Point defects in crystals that contain potassium: defect formation energy and density of states near the Fermi level

The table lists the defect formation energy and density of states near the Fermi level of 6 point defects in crystals that contain potassium. All values were calculated with PBE in GPAW 26.7.0.

```
crystal,crystal structure,defect,defect formation energy (eV),DOS within 0.4 eV of the Fermi level (states/eV per atom)
KIr4O8,I4/m,"O vacancy (site 2 of 2), cell of 25 atoms",2.66,0.528
KAgMo2C2,P-6m2,"Mo vacancy, cell of 23 atoms",2.20,0.590
KYPt2P2,Pmm2,"K vacancy, cell of 23 atoms",1.40,0.455
KIn9Co2,P6/mmm,"In vacancy (10-fold site), cell of 23 atoms",1.17,0.525
KAu4Sn2,I4/mcm,"K interstitial, cell of 29 atoms",0.64,0.328
KInSn,half-Heusler,"Sn-on-In antisite, cell of 24 atoms",0.04,0.186
```

Crystals with a higher defect formation energy mostly have a higher density of states near the Fermi level as well. There are exceptions. The O vacancy in KIr4O8 is an exception. Its defect formation energy is higher than that of the Mo vacancy in KAgMo2C2 (2.66 eV against 2.20 eV). Yet its density of states near the Fermi level is lower: 0.528 states/eV per atom against 0.590 states/eV per atom. The O vacancy in KIr4O8 has the highest defect formation energy in the table, 2.66 eV. The Sn-on-In antisite in KInSn has the lowest defect formation energy, 0.04 eV.

Each defect is neutral. The reference for added or removed atoms is the pure element.